**Crystals that contain oxygen: minimum direct gap and volume per atom**

Let's start with the table. It has 6 crystals that contain oxygen, and the minimum direct gap and volume per atom for each come from calculations with AM05 in SIESTA 5.4.2.

```
crystal          minimum direct gap (eV)  volume per atom (Å³)
LaAgSO (P4/nmm)                     1.45                 18.24
TaNbO5 (Pmc2_1)                     2.58                 17.16
Cu3AgO2 (R-3m)                      0.77                 13.75
LaLuNb2O8 (I-4)                     3.78                 12.83
ZrO2 (P2_1/c)                       3.55                 11.71
ZrHfO4 (P2_1)                       4.10                 11.13
```

For volume per atom, the two ends are LaAgSO at 18.24 Å³ and ZrHfO4 at 11.13 Å³. If you sort by minimum direct gap, the volume per atom mostly goes down, so a larger minimum direct gap tends to come with a smaller volume per atom. If you compare LaAgSO with Cu3AgO2, it goes against the trend. LaAgSO has the larger minimum direct gap (1.45 eV against 0.77 eV), and still its volume per atom (18.24 Å³) is larger than that of Cu3AgO2 (13.75 Å³).